Calculated density and mean nearest-neighbour distance of crystals that contain germanium

This table contains 8 crystals that contain germanium. Their density and mean nearest-neighbour distance were not taken from experiment but calculated with PBEsol in CP2K.

| crystal | structure | density (g/cm³) | mean nearest-neighbour distance (Å) |
|---|---|---|---|
| TiWSiGe | Pmm2 | 9.2 | 2.617 |
| Ti8Si5Ge3 | Pm | 5.0 | 2.575 |
| SiGe3O8 | Immm | 5.6 | 1.853 |
| Si7Ge | P3m1 | 2.7 | 2.369 |
| RbLiGe2 | Imm2 | 2.5 | 2.717 |
| NbWSi3Ge | Cm | 8.3 | 2.642 |
| ZrSiGe4Sn2 | Pm | 4.9 | 2.559 |
| NiPtGe2 | Pmn2_1 | 10.9 | 2.441 |

Among the listed crystals, the density of NiPtGe2 is highest and that of RbLiGe2 is lowest, with 10.9 g/cm³ and 2.5 g/cm³ respectively. No clear relation between the density and the mean nearest-neighbour distance is seen in this table.